## Oxygen vacancies in crystals that contain oxygen, with calculated maximum shift of a host atom and outward shift of the neighbours

Values of maximum shift of a host atom and outward shift of the neighbours for 11 oxygen vacancies in crystals that contain oxygen. They were calculated in SevenNet with SevenNet-l3i5+D3(BJ).

| crystal | crystal structure | defect | max. shift of a host atom (Å) | mean outward shift of neighbours (Å) |
|---|---|---|---|---|
| ZnBe2CdO4 | Pm | O vacancy (site 4 of 4), cell of 31 atoms | 0.57 | 0.349 |
| AlHO2 | Cmc2_1 | O vacancy (4-fold site), +0.8% biaxial strain in the (010) plane, cell of 31 atoms | 0.14 | -0.088 |
| ZrHf3O8 | Pmmm | O vacancy (site 4 of 4), cell of 23 atoms | 0.07 | 0.021 |
| TiO2 | P4_2/mnm | O vacancy, cell of 23 atoms | 0.32 | 0.248 |
| LaSc2BiO6 | R3 | O vacancy (3-fold site), cell of 29 atoms | 0.71 | 0.142 |
| SiO2 | Cm | O vacancy (site 13 of 14), cell of 35 atoms | 0.34 | -0.314 |
| LaTaO4 | P2_1/c | O vacancy (site 4 of 4), cell of 23 atoms | 0.23 | -0.031 |
| La2O3 | P-3m1 | O vacancy (6-fold site), cell of 29 atoms | 0.10 | 0.092 |
| ZrHfO4 | Pc | O vacancy (site 4 of 4), cell of 23 atoms | 0.15 | -0.017 |
| La2Ti2SiO9 | C2/m | O vacancy (site 7 of 7), cell of 27 atoms | 0.18 | 0.152 |
| ZrHfTiGeO8 | I-4 | O vacancy (next to 1 Ge), cell of 23 atoms | 0.32 | -0.317 |

Outward shift of the neighbours ranges from -0.317 Å for the O vacancy in ZrHfTiGeO8 to 0.349 Å for the O vacancy in ZnBe2CdO4. In this table, outward shift of the neighbours and maximum shift of a host atom show no clear relation.